**Calculated band gaps of crystals of space group R-3m that contain oxygen**

We consider 15 crystals of space group R-3m that contain oxygen. Their band gaps, given in the table, are results of PBE calculations carried out in GPAW 26.7.0. The geometries were not optimized anew: they had been relaxed beforehand with PBEsol. The mean atomic mass in the table is not a result of the calculations. It follows directly from the chemical formula.

```json
[
  {"crystal": "LiNiO2", "band gap (eV)": 0.00, "mean atomic mass (u)": 24},
  {"crystal": "MgZnO2", "band gap (eV)": 2.66, "mean atomic mass (u)": 30},
  {"crystal": "CaHf4O8", "band gap (eV)": 0.00, "mean atomic mass (u)": 68},
  {"crystal": "InCuO2", "band gap (eV)": 0.41, "mean atomic mass (u)": 53},
  {"crystal": "Ga2HgPb2O6", "band gap (eV)": 1.51, "mean atomic mass (u)": 77},
  {"crystal": "CaZr4O8", "band gap (eV)": 0.00, "mean atomic mass (u)": 41},
  {"crystal": "Au2ClO3", "band gap (eV)": 0.00, "mean atomic mass (u)": 80},
  {"crystal": "CuRhO2", "band gap (eV)": 0.71, "mean atomic mass (u)": 50},
  {"crystal": "CoAgO2", "band gap (eV)": 0.37, "mean atomic mass (u)": 50},
  {"crystal": "CoPdO2", "band gap (eV)": 0.00, "mean atomic mass (u)": 49},
  {"crystal": "NaInO2", "band gap (eV)": 2.10, "mean atomic mass (u)": 42},
  {"crystal": "Ba2CuClO2", "band gap (eV)": 2.35, "mean atomic mass (u)": 68},
  {"crystal": "Zr2NO", "band gap (eV)": 0.00, "mean atomic mass (u)": 53},
  {"crystal": "NaCoO2", "band gap (eV)": 0.97, "mean atomic mass (u)": 28},
  {"crystal": "CaTi4O8", "band gap (eV)": 0.00, "mean atomic mass (u)": 28}
]
```

Grouping the table, we obtain a mean band gap of 0.00 eV for the 3 crystals that contain calcium and of 0.92 eV for all others. For these crystals, knowing the mean atomic mass tells us little about the band gap.